For 14 crystals that contain indium, the mean nearest-neighbour distance and density were calculated in SevenNet 0.13.0 at the SevenNet-0 level and are listed in the table. The mean atomic mass is not a calculated result. It follows from the formula.

| crystal | structure | mean nearest-neighbour distance (Å) | density (g/cm³) | mean atomic mass (u) |
|---|---|---|---|---|
| LuInCu2 | Heusler | 2.84 | 9.8 | 104 |
| MnInNi2 | P4/mmm | 2.59 | 8.5 | 72 |
| ZnIn4GeN6 | Cm | 2.02 | 6.5 | 57 |
| GaInO3 | P6_3/mmc | 2.02 | 6.4 | 47 |
| Y3InN4 | R-3m | 2.43 | 6.3 | 55 |
| YScInN3 | P3m1 | 2.33 | 6.2 | 48 |
| Ga2InBN4 | Cm | 1.80 | 6.0 | 40 |
| VInO4 | P2/c | 1.87 | 5.5 | 38 |
| GaInSbAs | R3m | 2.59 | 5.3 | 95 |
| KInCu2O4 | Amm2 | 2.00 | 5.3 | 43 |
| AlIn3Sb4 | Pmm2 | 2.79 | 5.1 | 107 |
| In5As2P3 | I-4m2 | 2.60 | 4.9 | 82 |
| Al2InBN4 | P-42m | 1.79 | 4.6 | 29 |
| Al2In3As4P | Imm2 | 2.52 | 4.6 | 73 |

Sorting by mean nearest-neighbour distance roughly sorts by mean atomic mass too: a larger mean nearest-neighbour distance mostly goes with a higher mean atomic mass. Compare YScInN3 and ZnIn4GeN6: the mean nearest-neighbour distance of YScInN3 is larger (2.33 Å against 2.02 Å), while its mean atomic mass of 48 u is lower than the 57 u of ZnIn4GeN6. Across the table the mean nearest-neighbour distance ranges from 1.79 Å for Al2InBN4 to 2.84 Å for LuInCu2.